# Calculated band gaps of crystals that contain oxygen

The table lists band gaps for 9 crystals that contain oxygen, calculated with HSEsol in VASP. The crystal structures were relaxed beforehand with r2SCAN. The mean atomic mass follows directly from the composition and was not calculated.

```
crystal,structure,band gap (eV),mean atomic mass (u)
TiGeO4,P6_3mc,6.1,30.75
GeO2,P3_221,5.3,34.88
TiO2,P6_222,4.9,26.62
TiZnO3,R-3,4.6,32.25
ScSbO4,Cmmm,3.3,38.45
W2MoO9,P-3m1,1.2,50.64
TiNbO4,I4_1/a,0.0,34.13
PbO2,Pa-3,0.0,79.73
In2CdGeO6,P-6m2,0.0,51.07
```

The mean atomic mass and the band gap tend to move in opposite directions: a higher mean atomic mass mostly comes with a smaller band gap. GeO2 does not fit this trend. Its mean atomic mass is higher than that of TiZnO3 (34.88 u against 32.25 u), yet its band gap is larger (5.3 eV against 4.6 eV).